**Table of band gap and maximum atomic spin moment for crystals that contain iron**

Calculations with PBE+U, carried out in VASP, yielded the band gap and maximum atomic spin moment of the 13 crystals that contain iron shown in the table. The structures used had been relaxed beforehand with PBEsol.

```
crystal	structure	band gap (eV)	max. spin moment of an atom (μB)
InFe3O6	R3	2.051	4.22
Mn3FeF8	P2/m	2.973	4.66
Ba2NbFeO6	Fm-3m	1.545	4.29
BiFeO3	cubic perovskite	0.000	4.36
CaFeO2	P4/mmm	0.000	3.65
LiFeNi3AgO8	R3m	0.000	3.87
BiFeO3	C2/m	0.631	4.35
BiFeO3	R3m	0.631	4.37
AlFeBi2O6	R3	2.150	4.35
Fe2SeO	R-3m	0.000	3.54
GdAl8Fe4	I4/mmm	0.000	6.87
FeSbO3	R3c	2.061	4.18
AlFe3O6	R3	2.072	4.21
```

With 6.87 μB, the maximum atomic spin moment of GdAl8Fe4 is the largest in the table. That of Fe2SeO, 3.54 μB, is the smallest. The maximum atomic spin moment shows no clear dependence on the band gap among these crystals. For the 3 crystals that contain aluminium, the mean maximum atomic spin moment amounts to 5.14 μB. For all others it is 4.15 μB.